**Point defects in crystals that contain chromium and their distance to the site's neighbours, maximum gap near the Fermi level and maximum atomic spin moment**

We calculated the distance to the site's neighbours, maximum gap near the Fermi level and maximum atomic spin moment of 10 point defects in crystals that contain chromium with r2SCAN, using VASP, and collected the results in the table.

```
crystal	crystal structure	defect	mean distance to neighbours (Å)	max. gap near the Fermi level (eV)	max. spin moment of an atom (μB)
VCrO4	Cmcm	25% Hf	1.9262	1.387	2.73
Cr2CoO4	spinel	Cu-doped, cell of 28 atoms	1.9929	1.374	2.83
MgCr4CoO8	F-43m	12.5% N	1.9452	0.690	2.90
Rb3Cr2Cl9	P6_3/mmc	Re-doped, cell of 28 atoms	2.3987	0.612	2.92
CrF3	R-3c	Ti-doped, cell of 32 atoms	1.9215	1.863	2.98
CrCuS2	R3m	Pb-doped, cell of 28 atoms	2.7884	0.340	3.04
NaCrS2	R-3m	7.14% P	2.3588	0.889	3.07
CrGaO3	R3c	12.5% Ge	1.9334	2.262	3.08
Cr4AlCuSe8	F-43m	12.5% I	2.7434	0.534	3.39
ZrCrO3	Pnma	4.17% N	2.0815	0.347	3.66
```

- In most cases a crystal with a larger distance to the site's neighbours than another has a smaller maximum gap near the Fermi level.
- ZrCrO3 with 4.17% N and Re-doped Rb3Cr2Cl9 break the rule: Re-doped Rb3Cr2Cl9 has a larger distance to the site's neighbours (2.3987 Å against 2.0815 Å) and still a larger maximum gap near the Fermi level (0.612 eV against 0.347 eV).
- Start with the extremes: the distance to the site's neighbours is largest for Pb-doped CrCuS2, at 2.7884 Å, and smallest for Ti-doped CrF3, at 1.9215 Å.